# Computed lattice parameter a and density of crystals with the rutile structure

We calculated lattice parameter a and density for 9 crystals with the rutile structure. The method was PET-MAD-S 1.6 and the program was UPET. The results are collected in the table below. The mean atomic mass is not a calculated result. It follows directly from the formula of each crystal.

| crystal | a (Å) | density (g/cm³) | mean atomic mass (u) |
|---|---|---|---|
| MgH2 | 4.4652 | 1.46 | 9 |
| CaH2 | 5.0673 | 1.48 | 14 |
| VO2 | 4.5724 | 4.78 | 28 |
| MgCl2 | 5.9437 | 2.41 | 32 |
| RuS2 | 5.4272 | 5.25 | 55 |
| CdCl2 | 6.2529 | 3.98 | 61 |
| TaO2 | 4.9482 | 10.10 | 71 |
| RuSe2 | 5.6540 | 7.05 | 86 |
| PbCl2 | 6.7627 | 4.57 | 93 |

For the lattice parameter a, the two ends of the range are PbCl2 and MgH2. PbCl2 sits at the top with 6.7627 Å, and MgH2 sits at the bottom with 4.4652 Å. Sorting the rows by mean atomic mass reveals a pattern. Crystals whose mean atomic mass is higher tend to have a lattice parameter a that is larger, though not in every case. The tendency does not hold everywhere. Take TaO2 and MgCl2. The mean atomic mass of TaO2 is 71 u and that of MgCl2 is 32 u, so TaO2 has the higher mean atomic mass. Even so, the lattice parameter a of TaO2 is smaller than that of MgCl2, 4.9482 Å compared with 5.9437 Å. The same kind of exception appears for RuSe2 and CdCl2. Although RuSe2 has the higher mean atomic mass of the two (86 u against 61 u), its lattice parameter a of 5.6540 Å is smaller than that of CdCl2, which is 6.2529 Å. Of the crystals in the table, 3 contain chlorine. These have a mean lattice parameter a of 6.3198 Å. The other crystals have a mean of 5.0224 Å.